For 14 films that contain sulfur, the mean nearest-neighbour distance and surface energy below were calculated with Stillinger-Weber in LAMMPS 22 Jul 2025.

| crystal | crystal structure | film | mean nearest-neighbour distance (Å) | surface energy (J/m²) |
|---|---|---|---|---|
| ZnS(10-10) | P6_3mc | 13.3 Å | 2.340 | 1.03 |
| Cd3SeS2(010) | Imm2 | 18.8 Å | 2.542 | 0.90 |
| HgS(110) | zinc blende | 22.9 Å | 2.536 | 0.66 |
| Cd5HgS6(010) | Cm | 18.9 Å | 2.527 | 0.92 |
| Hg3SeS2(010) | Cm | 12.6 Å | 2.553 | 0.60 |
| Cd2SeS(11-20) | P3m1 | 8.6 Å | 2.549 | 0.84 |
| Cd3Se2S(010) | Imm2 | 12.7 Å | 2.562 | 0.80 |
| Cd6TeS5(100) | C2 | 18.9 Å | 2.549 | 0.87 |
| ZnHgSeS(11-20) | P3m1 | 8.1 Å | 2.429 | 0.79 |
| Zn2CdS3(100) | Cmc2_1 | 17.8 Å | 2.375 | 1.13 |
| CdZnS2(11-20) | P3m1 | 9.8 Å | 2.398 | 1.00 |
| CdS(110) | zinc blende | 18.8 Å | 2.527 | 0.92 |
| Zn6Se5S(010) | Cm | 6.0 Å | 2.416 | 0.96 |
| Zn3Se2S(100) | Cmc2_1 | 17.6 Å | 2.393 | 0.98 |

Crystals with a higher surface energy mostly have a smaller mean nearest-neighbour distance. Cd3SeS2(010) breaks this tendency: its surface energy is higher than that of ZnHgSeS(11-20) (0.90 J/m² against 0.79 J/m²), yet its mean nearest-neighbour distance is larger (2.542 Å against 2.429 Å). Another exception follows from Cd2SeS(11-20) and HgS(110). Although Cd2SeS(11-20) has a higher surface energy (0.84 J/m², against 0.66 J/m² for HgS(110)), its mean nearest-neighbour distance is larger: 2.549 Å against 2.536 Å. For the 4 crystals that contain mercury, the mean surface energy is 0.74 J/m². For the rest it is 0.94 J/m².